## Films that contain gallium: calculated ionisation energy, electron affinity and minimum direct gap

For 16 films that contain gallium, the ionisation energy, electron affinity and minimum direct gap were calculated with LDA, using CP2K 2026.2, and are summarised in the table. Structures relaxed previously with PBEsol were used for these calculations.

| crystal | crystal structure | film | ionisation energy (eV) | electron affinity (eV) | minimum direct gap (eV) |
|---|---|---|---|---|---|
| GaInAsN(11-20) | P3m1 | 3.8 Å | 5.498 | 3.769 | 1.793 |
| AlGa3As3P(11-20) | R3m | 4.0 Å | 5.485 | 3.835 | 1.864 |
| GaInSbP(11-20) | P3m1 | 4.2 Å | 5.473 | 3.911 | 1.577 |
| GaInP2(100) | Pmn2_1 | 4.0 Å | 5.870 | 3.970 | 1.906 |
| GaAlAs2(010) | Cm | 10.0 Å | 5.342 | 4.020 | 1.504 |
| GaAs(10-10) | wurtzite | 10.4 Å | 4.955 | 4.068 | 0.887 |
| GaIn2As3(100) | I-4m2 | 8.4 Å | 4.928 | 4.154 | 0.773 |
| Al2Ga2InSb5(11-20) | R3m | 8.8 Å | 4.827 | 4.167 | 1.038 |
| GaAlSb2(11-20) | R3m | 8.7 Å | 4.851 | 4.219 | 0.998 |
| Ga3AlAs4(11-20) | R3m | 10.0 Å | 5.070 | 4.372 | 0.960 |
| AlGa2N3(11-20) | P3m1 | 4.7 Å | 5.717 | 4.401 | 1.403 |
| Ga4SbAsP2(010) | Cm | 10.0 Å | 5.075 | 4.410 | 0.846 |
| GaP(110) | zinc blende | 21.1 Å | 5.400 | 4.464 | 1.583 |
| AlGa2In2As5(11-20) | R3m | 6.2 Å | 5.122 | 4.833 | 0.532 |
| Al2GaIn3As3P3(010) | Cm | 6.1 Å | 5.328 | 4.885 | 0.663 |
| Ga5SbAs2P2(010) | Cm | 6.0 Å | 5.143 | 4.997 | 0.639 |

On the whole, the electron affinity is smaller where the minimum direct gap is larger, although the tendency is not strict. One departure from this is found for GaP(110) compared with GaAs(10-10). The minimum direct gap is larger for GaP(110) (1.583 eV against 0.887 eV), but the electron affinity is larger (4.464 eV against 4.068 eV). At the ends of the range of the minimum direct gap stand GaInP2(100) (1.906 eV) and AlGa2In2As5(11-20) (0.532 eV).